**A comparison of mean nearest-neighbour distance, Poisson's ratio and bulk modulus among crystals of space group Pmm2 that contain antimony**

This screening covered 14 crystals of space group Pmm2 that contain antimony. Their mean nearest-neighbour distance, Poisson's ratio and bulk modulus were computed with PET-OMat-S in UPET and are collected in the table.

| crystal | mean nearest-neighbour distance (Å) | Poisson's ratio | bulk modulus (GPa) |
|---|---|---|---|
| Ti4Al2BiSb | 2.83 | 0.320 | 91 |
| AlGaIn2Sb3As | 2.67 | 0.271 | 44 |
| Al3Ga3Sb4As2 | 2.60 | 0.243 | 51 |
| AlGaSbAs | 2.56 | 0.244 | 53 |
| Ga3InSbAs3 | 2.55 | 0.256 | 51 |
| In2Ni6BiSb | 2.53 | 0.335 | 117 |
| In2Ni3Cu3Sb2 | 2.52 | 0.358 | 101 |
| AlGaSbP | 2.49 | 0.249 | 59 |
| Al4SbAs2P | 2.49 | 0.255 | 65 |
| Al2SbP | 2.48 | 0.261 | 61 |
| ZnSiSbP | 2.42 | 0.282 | 62 |
| AlBSbAs | 2.31 | 0.266 | 75 |
| Ga4SbAs2N | 2.27 | 0.260 | 63 |
| AlGaSbN | 2.15 | 0.333 | 67 |

Where the Poisson's ratio is higher, the bulk modulus is usually higher too. AlGaIn2Sb3As goes against the trend when set beside Al4SbAs2P. Its Poisson's ratio is higher, 0.271 against 0.255, while its bulk modulus is lower, 44 GPa against 65 GPa. If we split the table into crystals that contain gallium and those that do not, the 7 in the first group have a mean bulk modulus of 55 GPa and the rest a mean of 82 GPa.